## Calculated formation energy and volume per atom for crystals that contain cobalt

The following table gives the formation energy and volume per atom of 10 crystals that contain cobalt. The values are results of PET-OMat-S calculations carried out in UPET 0.3.1. Mean atomic masses were obtained from the formulae rather than computed.

```
crystal,formation energy (eV/atom),mean atomic mass (u),volume per atom (Å³)
Co3Ru (R-3m),0.143,69,11.8
Co2Sn (P6_3/mmc),0.135,79,13.9
CoIrW5Mo (Pmm2),0.064,158,15.4
Co9Cu (Amm2),0.041,59,10.9
MnCo8Ni (P3m1),0.015,59,10.8
Fe12CoNiPt2 (I4/mmm),-0.038,74,12.3
Fe6CoNi2Pd2Pt (Cm),-0.056,77,12.6
TaCo2 (cubic Laves),-0.225,100,12.6
ZrCo5RuGe6 (Cmm2),-0.321,71,13.7
NbCo4Ni3Si4 (Pm),-0.416,51,11.6
```

The volume per atom ranges from 10.8 Å³ for MnCo8Ni to 15.4 Å³ for CoIrW5Mo. Sorting the table by mean atomic mass shows the volume per atom increasing for the most part. A departure from this is found for MnCo8Ni and NbCo4Ni3Si4. Although the mean atomic mass of MnCo8Ni is higher (59 u versus 51 u), its volume per atom is smaller (10.8 Å³ versus 11.6 Å³).